We calculated the formation energy, mean nearest-neighbour distance and density of states near the Fermi level of 12 crystals of space group Pmmm with PBEsol, using VASP, and collected the results in this table.

\begin{tabular}{lrrr}
\hline
crystal & formation energy (eV/atom) & mean nearest-neighbour distance (Å) & DOS within 0.2 eV of the Fermi level (states/eV per atom) \\
\hline
Hf2TiNbN4 & -1.7746 & 2.1822 & 0.383 \\
Na3InO2 & -0.9484 & 2.2565 & 0.229 \\
LiYZnP2 & -0.7658 & 2.5362 & 0.222 \\
TaNb3C4 & -0.6480 & 2.2161 & 0.340 \\
Pd2Pt2SiGe & -0.5728 & 2.4624 & 0.304 \\
MgScB4 & -0.5166 & 2.0113 & 0.200 \\
MnAlNiRh & -0.4721 & 2.5286 & 0.390 \\
Ti2TaVSi4 & -0.4709 & 2.5374 & 0.577 \\
ScCrH2 & -0.1472 & 1.8130 & 0.426 \\
CoNiPt2 & -0.0932 & 2.6131 & 1.177 \\
MnFe2CoNi4 & -0.0087 & 2.4412 & 0.844 \\
In3BP4 & 0.4354 & 2.5301 & 0.452 \\
\hline
\end{tabular}

The density of states near the Fermi level and the formation energy mostly move together, so a higher density of states near the Fermi level usually means a higher formation energy. Hf2TiNbN4 and MgScB4 go against the trend. With 0.383 states/eV per atom against 0.200 states/eV per atom, Hf2TiNbN4 has the higher density of states near the Fermi level, yet its formation energy of -1.7746 eV/atom is lower than the -0.5166 eV/atom of MgScB4. The mean density of states near the Fermi level is 0.804 states/eV per atom across the 3 crystals that contain nickel, compared with 0.348 states/eV per atom across the others. The density of states near the Fermi level hardly tells Hf2TiNbN4 and MnAlNiRh apart (0.383 states/eV per atom against 0.390 states/eV per atom). The formation energy does, with -1.7746 eV/atom against -0.4721 eV/atom.

Keep in mind that these results say nothing about whether each crystal can be made. Some are known only from calculations.